## Effective electron mass, band gap and effective hole mass of crystals that contain lithium

Calculated effective electron mass, band gap and effective hole mass for 17 crystals that contain lithium (LDA, FLEUR). Before these runs the structures were relaxed with a different method, PBEsol. Mean atomic mass comes straight from the formula, not from the calculations. As a rule, LDA underestimates band gaps relative to measurement.

```
crystal,structure,electron mass (mₑ),mean atomic mass (u),band gap (eV),hole mass (mₑ)
BaLiBi,P-6m2,0.06,118,0.32,0.075
BaLiBi,P6_3/mmc,0.31,118,0.43,0.112
RbLi3I4,Pm-3m,0.31,77,3.22,0.706
Li2PdBr4,P4/mmm,0.52,63,0.39,1.250
Li2Te,antifluorite,0.35,47,2.34,0.450
LiInS2,P3m1,0.16,46,0.52,0.731
LiBr,rock salt,0.34,43,4.86,0.993
Li2TaSbO6,R-3,0.64,41,3.02,2.071
Li6IBrCl4,Cmmm,0.41,33,4.85,0.777
LiYO2,P6_3/mmc,0.50,32,3.33,1.302
Li2PtH4,I4/mmm,0.35,30,1.57,0.991
CaLiP,P-62m,0.35,26,1.23,0.308
NaLi5As2,P3m1,0.33,26,0.80,0.444
Li3Al2GaO6,C2/m,0.53,20,5.16,1.294
Li4ClF3,Pm-3m,0.70,15,7.25,1.201
Li3P,P6_3/mmc,0.29,13,0.59,0.656
Li2NiH4,I4/mmm,0.40,11,0.38,2.082
```

There is a general tendency here for a larger effective electron mass to go with a larger effective hole mass. Compare CaLiP with LiInS2: CaLiP has the larger effective electron mass (0.35 mₑ against 0.16 mₑ) but the smaller effective hole mass (0.308 mₑ against 0.731 mₑ). Mean effective hole mass: 1.556 mₑ for the 3 crystals that contain oxygen, 0.770 mₑ for the rest. The largest effective hole mass in the table is that of Li2NiH4 (2.082 mₑ), the smallest that of BaLiBi (P-6m2) (0.075 mₑ).